**Table of longitudinal speed of sound and band gap for crystals of three elements**

Listed below are 10 crystals of three elements with their longitudinal speed of sound and band gap. All values were computed with LDA using CP2K 2026.2.

```
crystal   structure  longitudinal speed of sound (km/s)  band gap (eV)
Al3Bi2As       P3m1                               4.026            0.0
ZnHg2Te3       Imm2                               3.119            0.0
CsHgSb     P6_3/mmc                               2.639            0.0
AlInO3          R3c                               7.220            2.4
SnPb3Te4       Cmmm                               3.346            0.2
ScAlN2        P-4m2                               8.595            2.0
GeSnSe2      P4/mmm                               4.409            0.0
Ge2SnSe3       P3m1                               3.945            0.2
AlGa2P3       I-4m2                               6.670            1.5
ScAl3N4       P-43m                               9.361            3.2
```

For the 5 members that contain aluminium, the mean band gap is 1.8 eV. For all other members it is 0.1 eV. The table shows a broad positive relation between longitudinal speed of sound and band gap: a higher longitudinal speed of sound usually accompanies a larger band gap. Counter to this, GeSnSe2 combines a higher longitudinal speed of sound than SnPb3Te4 (4.409 km/s against 3.346 km/s) with a smaller band gap (0.0 eV against 0.2 eV). Band gaps calculated with LDA are usually smaller than measured ones.